The distance to the site's neighbours, change in volume per atom and density of states near the Fermi level of point defects in crystals that contain sulfur, as calculated

For 9 point defects in crystals that contain sulfur, I calculated the distance to the site's neighbours, change in volume per atom and density of states near the Fermi level with PBEsol in VASP, and the results are in the table below.

```
crystal	crystal structure	defect	mean distance to neighbours (Å)	change in volume (%)	DOS within 0.4 eV of the Fermi level (states/eV per atom)
ReMoTe2S2	Imm2	25% P	2.3696	-0.29	0.510
CoS2	Pa-3	P-doped, cell of 24 atoms	2.2261	-0.64	0.579
ScVSi2S2	P4mm	As-doped, cell of 24 atoms	2.6007	0.81	0.444
Hg2TeS	R3m	Cu-doped, cell of 28 atoms	2.4455	-2.98	0.158
MnS	rock salt	12.5% Cr	2.4395	-0.58	0.607
Cu3AsS4	P-43m	Ag-doped, cell of 32 atoms	2.4459	1.80	0.391
CdSnS3	R32	Sb-doped, cell of 30 atoms	2.6328	0.71	0.103
Ni3S4	Fd-3m	8.33% Fe	2.0869	-0.63	0.577
NiS	NiAs type	16.7% P, −1.5% biaxial strain in the (0001) plane	2.2441	0.40	0.626
```

- On the whole, the distance to the site's neighbours falls as the density of states near the Fermi level rises in this table.
- Compare As-doped ScVSi2S2 with Cu-doped Hg2TeS. The density of states near the Fermi level of As-doped ScVSi2S2 is higher (0.444 states/eV per atom against 0.158 states/eV per atom), and still its distance to the site's neighbours of 2.6007 Å is larger than that of Cu-doped Hg2TeS, which is 2.4455 Å.
- Sb-doped CdSnS3 has the largest distance to the site's neighbours in the table, at 2.6328 Å, and Ni3S4 with 8.33% Fe the smallest, at 2.0869 Å.